The following values of the formation energy, band gap and volume per atom refer to 11 crystals that contain gallium and were obtained from r2SCAN calculations performed with VASP 6.6.1. These results do not indicate whether every crystal listed can be prepared. Some of them have not been made and exist only in calculations.

```
crystal            structure  formation energy (eV/atom)  band gap (eV)  volume per atom (Å³)
Ga8Pb3                  Immm                      0.0614          0.000                  22.4
GaS                   I4/mcm                     -0.5427          0.384                  21.2
GaInPt          half-Heusler                     -0.5642          0.000                  19.8
Al2GaInP4                 Cm                     -0.5803          1.784                  21.6
LaGa5Pt               P4/mmm                     -0.6096          0.000                  19.8
Th3AlGa2Rh3             Amm2                     -0.9668          0.000                  20.4
Ga2CdSnO6              P-6m2                     -1.3554          0.000                  12.7
Sc6Al3GaIn2N12           P-1                     -1.3755          1.763                  10.7
Y3Sc2GaN6                 Cm                     -1.6969          0.825                  12.9
GaSbO4                  C2/m                     -1.7224          2.103                  12.4
AlGa3O6                  R-3                     -2.4091          4.152                   9.4
```

The largest volume per atom in the table belongs to Ga8Pb3 (22.4 Å³), the smallest to AlGa3O6 (9.4 Å³). In general, a larger volume per atom goes together with a higher formation energy in this set, although the relation is not strict.

Th3AlGa2Rh3 and GaInPt illustrate that the relation is not strict: Th3AlGa2Rh3 has the larger volume per atom of the two (20.4 Å³ against 19.8 Å³), yet the lower formation energy (-0.9668 eV/atom against -0.5642 eV/atom). Separating the 3 crystals that contain oxygen from the others gives mean volume per atom values of 11.5 Å³ and 18.6 Å³ respectively.